## Table of minimum direct gaps for crystals that contain oxygen

Using VASP and r2SCAN+rVV10, we obtained the minimum direct gaps of 11 crystals that contain oxygen, listed in the table that follows. Structural relaxation was carried out separately, with PBEsol, ahead of these calculations. The mean atomic mass listed alongside is simply derived from each formula.

| crystal | structure | minimum direct gap (eV) | mean atomic mass (u) |
|---|---|---|---|
| ZrO2 | P4_2/nmc | 4.689 | 41.1 |
| SrCaO2 | P-6m2 | 3.816 | 39.9 |
| TiO2 | Pnma | 3.748 | 26.6 |
| La2SO2 | P-3m1 | 3.615 | 68.4 |
| LiO | P-62m | 3.556 | 11.5 |
| Y2O3 | P2_1/m | 3.307 | 45.2 |
| Ta2O5 | Pmmn | 3.219 | 63.1 |
| LiTaO3 | Pnma | 3.082 | 47.2 |
| BaCaTi2O6 | Amm2 | 2.833 | 36.9 |
| GeSn3O8 | C2/m | 1.622 | 46.4 |
| Li2FeO3 | Cmc2_1 | 0.832 | 19.6 |

We find no clear relation between the mean atomic mass and the minimum direct gap in this table.